# Computed change in volume per atom and distance to the site's neighbours for antimony-doped crystals that contain selenium

The table lists the change in volume per atom and distance to the site's neighbours of 11 antimony-doped crystals that contain selenium. All values were calculated with rev-vdW-DF2 in VASP 6.6.1.

<table>
<tr><th>crystal</th><th>crystal structure</th><th>defect</th><th>change in volume (%)</th><th>mean distance to neighbours (Å)</th></tr>
<tr><td>Al2TeSe</td><td>P6_3mc</td><td>Sb-doped, cell of 32 atoms</td><td>0.51</td><td>2.64</td></tr>
<tr><td>Ga4TeSe2S</td><td>P3m1</td><td>Sb-doped, cell of 32 atoms</td><td>1.52</td><td>2.61</td></tr>
<tr><td>Ga2TeSe</td><td>P-6m2</td><td>Sb-doped, cell of 32 atoms</td><td>-0.93</td><td>2.63</td></tr>
<tr><td>BiSe</td><td>P-3m1</td><td>Sb-doped, cell of 36 atoms</td><td>-0.25</td><td>2.97</td></tr>
<tr><td>Mo2SeS3</td><td>P-6m2</td><td>Sb-doped, cell of 36 atoms</td><td>0.84</td><td>2.80</td></tr>
<tr><td>NbRhTe2Se2</td><td>Pm</td><td>Sb-doped, cell of 24 atoms</td><td>-0.24</td><td>2.76</td></tr>
<tr><td>WMoSe2S2</td><td>P3m1</td><td>Sb-doped, cell of 24 atoms</td><td>1.14</td><td>2.79</td></tr>
<tr><td>Mo4Te5Se3</td><td>P3m1</td><td>Sb-doped, cell of 36 atoms</td><td>2.39</td><td>2.87</td></tr>
<tr><td>Sn2SeS3</td><td>P3m1</td><td>Sb-doped, cell of 24 atoms</td><td>0.12</td><td>2.67</td></tr>
<tr><td>TiTeSe</td><td>P-6m2</td><td>Sb-doped, cell of 24 atoms</td><td>-1.35</td><td>2.92</td></tr>
<tr><td>W4TeSe7</td><td>P3m1</td><td>Sb-doped, cell of 36 atoms</td><td>0.48</td><td>2.76</td></tr>
</table>

There is no obvious link between the change in volume per atom and the distance to the site's neighbours here. In the table, 3 crystals contain molybdenum. Their mean change in volume per atom is 1.46 %, compared with -0.02 % for the rest. The largest change in volume per atom belongs to Sb-doped Mo4Te5Se3 (2.39 %), the smallest change in volume per atom to Sb-doped TiTeSe (-1.35 %).